**Crystals of space group P3m1, maximum atomic spin moment and density of states near the Fermi level**

Calculated maximum atomic spin moment and density of states near the Fermi level for 16 crystals of space group P3m1 (r2SCAN, VASP 6.6.1). The crystal structures used here come from relaxations done with PBEsol.

```
crystal    max. spin moment of an atom (μB)  DOS within 0.2 eV of the Fermi level (states/eV per atom)
CoNi2Ru                                1.80                                                        1.1
Fe2Co3Pd                               2.81                                                        0.7
TiSnPbC                                1.64                                                        0.5
AlCoAg                                 1.55                                                        0.3
Co3Rh3Ru2                              2.09                                                        1.0
Co2NiPt                                1.96                                                        0.7
Co5Ni2Cu                               1.90                                                        0.8
CoNiPd2                                2.09                                                        1.1
CoNi3GePb                              0.77                                                        0.6
In2CoNi2                               1.77                                                        0.6
AlCoCu                                 1.48                                                        0.4
Ti3Ta3C4                               0.51                                                        0.4
CoPdPt                                 2.15                                                        0.9
TiAlInP3                               0.78                                                        0.3
Co2BrN                                 1.97                                                        0.5
Fe2Co5Pt3                              2.93                                                        0.8
```

- Where the maximum atomic spin moment is larger, the density of states near the Fermi level tends to be higher as well.
- The trend fails for Fe2Co3Pd and CoNi2Ru. Although the maximum atomic spin moment of Fe2Co3Pd is larger (2.81 μB, against 1.80 μB), its density of states near the Fermi level is lower, at 0.7 states/eV per atom against 1.1 states/eV per atom.
- Fe2Co5Pt3 and CoNiPd2 likewise break the pattern. Although the maximum atomic spin moment of Fe2Co5Pt3 is larger (2.93 μB against 2.09 μB), its density of states near the Fermi level is lower (0.8 states/eV per atom against 1.1 states/eV per atom).
- The largest maximum atomic spin moment in the table is that of Fe2Co5Pt3 (2.93 μB), the smallest that of Ti3Ta3C4 (0.51 μB).
- Averaged over the 13 crystals that contain cobalt, the maximum atomic spin moment is 1.94 μB. The remaining crystals average 0.98 μB.
- Although CoNi2Ru and In2CoNi2 are close in maximum atomic spin moment, at 1.80 μB and 1.77 μB, their densities of states near the Fermi level of 1.1 states/eV per atom and 0.6 states/eV per atom are well apart.

Caution: some of these crystals exist only on paper, and the calculations cannot tell which of them can be made.